Here we have 12 films that contain zirconium. For each one the table gives the density of states near the Fermi level and work function. These are calculated values, from PBEsol runs in CP2K. Before these calculations, each structure was relaxed with PBE.

| crystal | crystal structure | film | DOS within 0.2 eV of the Fermi level (states/eV per atom) | work function (eV) |
|---|---|---|---|---|
| ZrIr3(111) | Cu3Au type | 6.9 Å | 1.216 | 5.129 |
| ZrGa3(100) | I4/mmm | 7.8 Å | 0.674 | 4.253 |
| ZrTiSi4(110) | F222 | 8.6 Å | 0.625 | 4.102 |
| ZrHf2TiSi4(100) | – | 11 Å, Ti at the surface | 0.574 | 4.123 |
| ZrHfN2(11-20) | P-6m2 | 7.9 Å | 0.539 | 3.807 |
| ZrHfTi2N4(11-20) | R-3m | 7.8 Å | 0.521 | 3.020 |
| ZrTiSi2Ge2(110) | F222 | 6.6 Å | 0.497 | 4.754 |
| Zr3Ti2N5(100) | C2/m | 14.2 Å | 0.463 | 2.939 |
| Zr2TiC3(001) | Immm | 4.9 Å | 0.443 | 3.414 |
| ZrHf4N5(010) | Immm | 9.1 Å | 0.397 | 2.184 |
| ZrTiN2(010) | Pmmn | 6.7 Å | 0.384 | 2.710 |
| Zr2HfN3(100) | C2/m | 6.9 Å | 0.318 | 2.506 |

Start with the extremes. ZrIr3(111) has the highest density of states near the Fermi level in the table, at 1.216 states/eV per atom. Zr2HfN3(100) has the lowest, at 0.318 states/eV per atom. A rough rule holds in this set. A larger work function tends to come with a higher density of states near the Fermi level. Treat it as a tendency only. Here is a case that breaks the rule. ZrTiSi2Ge2(110) has a work function of 4.754 eV, ZrTiSi4(110) one of 4.102 eV. So the work function is larger for ZrTiSi2Ge2(110). Its density of states near the Fermi level is 0.497 states/eV per atom, though, and that is lower than 0.625 states/eV per atom for ZrTiSi4(110).